**Lattice parameter a and Young's modulus for crystals of space group P31m that contain phosphorus**

Below are 7 crystals of space group P31m that contain phosphorus with their lattice parameter a and Young's modulus. All values come from SevenNet-l3i5 calculations run in SevenNet.

```
crystal,a (Å),Young's modulus (GPa)
In6Sb3As2P,7.799,45
Ga6Sb3As2P,7.239,61
Zn3Si2GeP6,6.644,66
Al6As5P,6.958,84
Al6AsP5,6.776,102
B6Sb3As2P,6.048,174
B6Sb3AsP2,5.970,191
```

Across the table the lattice parameter a ranges from 5.970 Å for B6Sb3AsP2 to 7.799 Å for In6Sb3As2P. Crystals with a higher Young's modulus mostly have a smaller lattice parameter a. Al6As5P and Zn3Si2GeP6 break the pattern. Al6As5P has the higher Young's modulus, 84 GPa to 66 GPa, but its lattice parameter a is larger, 6.958 Å to 6.644 Å.